So far, 15 crystals of space group P-42m have been calculated with LDA in SIESTA 5.4.2, and their band gaps are listed in the table. The crystal structures used here had been relaxed beforehand with PBEsol. Only the mean atomic mass does not come from the calculations, since it follows directly from the formula.

```
crystal     mean atomic mass (u)  band gap (eV)
ZrHf3O8                       63            4.3
ZrHf2TiO8                     52            3.3
ScAlGa2N4                     33            2.7
Sc3In5N8                      51            1.3
Al2GaBAs4                     54            0.7
ScIn6BN8                      54            0.6
AlIn6BN8                      52            0.3
GaIn6BN8                      55            0.1
Mg2CdCu3P4                    48            0.0
InAuO                        109            0.0
InAgO                         80            0.0
LiInO                         46            0.0
MgCd2Cu3P4                    56            0.0
NaInO                         51            0.0
Hf2TiNbO8                     52            0.0
```

Averaged over the 3 crystals that contain hafnium, the band gap is 2.5 eV, compared with 0.5 eV for all others. As far as this table goes, knowing the band gap says little about the mean atomic mass.